Calculated values of volume per atom and lattice parameter c for crystals of space group Aem2

The following table reports calculated volume per atom and lattice parameter c for 14 crystals of space group Aem2, obtained with r2SCAN in GPAW.

| crystal | volume per atom (Å³) | c (Å) |
|---|---|---|
| W2Si3Ge | 13.876 | 7.903 |
| Mo2Si3Ge | 13.817 | 7.915 |
| GaIn | 23.877 | 8.039 |
| GaCuSiSe4 | 23.428 | 10.383 |
| Cu2ZnSnS4 | 20.106 | 10.787 |
| GaCuHg2S4 | 22.216 | 11.014 |
| In2CdS4 | 26.048 | 11.204 |
| CdGeAs2 | 25.413 | 11.545 |
| ZnIn2Se4 | 27.306 | 11.595 |
| CdCu2SnTeSe3 | 25.922 | 11.692 |
| GaInAs2 | 25.476 | 11.731 |
| ZnCu2GeTe4 | 27.100 | 11.978 |
| Al2CuAgTe4 | 29.120 | 12.338 |
| ZnCu2PbTe4 | 29.494 | 12.361 |

Values of the volume per atom span the interval between 13.817 Å³, found for Mo2Si3Ge, and 29.494 Å³, found for ZnCu2PbTe4. In general, the volume per atom increases with the lattice parameter c, so that a larger lattice parameter c mostly goes along with a larger volume per atom. This trend is not without exceptions. Cu2ZnSnS4 has a larger lattice parameter c than GaIn (10.787 Å against 8.039 Å), yet its volume per atom is smaller (20.106 Å³ against 23.877 Å³). A comparison of W2Si3Ge and GaIn reveals a clear difference in volume per atom (13.876 Å³ and 23.877 Å³) despite nearly equal values of the lattice parameter c (7.903 Å and 8.039 Å). The mean volume per atom is 17.040 Å³ among the 3 crystals that contain silicon and 25.643 Å³ among the remaining ones.